## Calculated ionisation energy and band gap of films that contain arsenic

This section turns to 13 films that contain arsenic, whose ionisation energy and band gap were computed with HSEsol as implemented in VASP and are listed in the table that follows. Before these calculations were carried out, the crystal structures had been relaxed with a different method, PBE.

```
crystal,crystal structure,film,ionisation energy (eV),band gap (eV)
In3SbAsP(11-20),P3m1,6.6 Å,5.4,1.0
Lu2Sc2BiSb2As(11-20),–,"9 Å, As at the surface",4.4,0.5
GaInAs2(11-20),R3m,6.3 Å,5.4,0.9
B2SbAs(11-20),P3m1,7.1 Å,5.4,1.4
ZnSnAs2(11-20),P3m1,6.3 Å,5.6,0.5
Ga4InAs5(100),Imm2,6.2 Å,5.5,0.9
AlIn2AsP2(11-20),P3m1,6.2 Å,5.8,1.3
AlIn2As3(11-20),P3m1,6.4 Å,5.6,1.0
AlGa2Sb2As(11-20),P3m1,6.5 Å,5.3,0.7
Al2AsP(11-20),R3m,11.9 Å,6.0,1.7
Al3As2P(11-20),P3m1,10.0 Å,6.0,1.5
InAs(110),zinc blende,6.6 Å,5.4,1.1
GaAlAs2(11-20),R3m,4.1 Å,5.9,2.4
```

- Averaging the band gap separately gives 1.4 eV for the 6 crystals that contain aluminium and 0.9 eV for the rest of the table.
- Looking across the table, the band gap is mostly larger where the ionisation energy is higher, even if this does not hold for every pair of crystals.
- An exception can be seen in ZnSnAs2(11-20) compared with In3SbAsP(11-20), since ZnSnAs2(11-20) has a higher ionisation energy (5.6 eV as opposed to 5.4 eV) but a smaller band gap (0.5 eV as opposed to 1.0 eV).
- A further exception is found for AlIn2As3(11-20) and B2SbAs(11-20). Of the two, AlIn2As3(11-20) has the higher ionisation energy (5.6 eV against 5.4 eV), yet its band gap of 1.0 eV is smaller than the 1.4 eV of B2SbAs(11-20).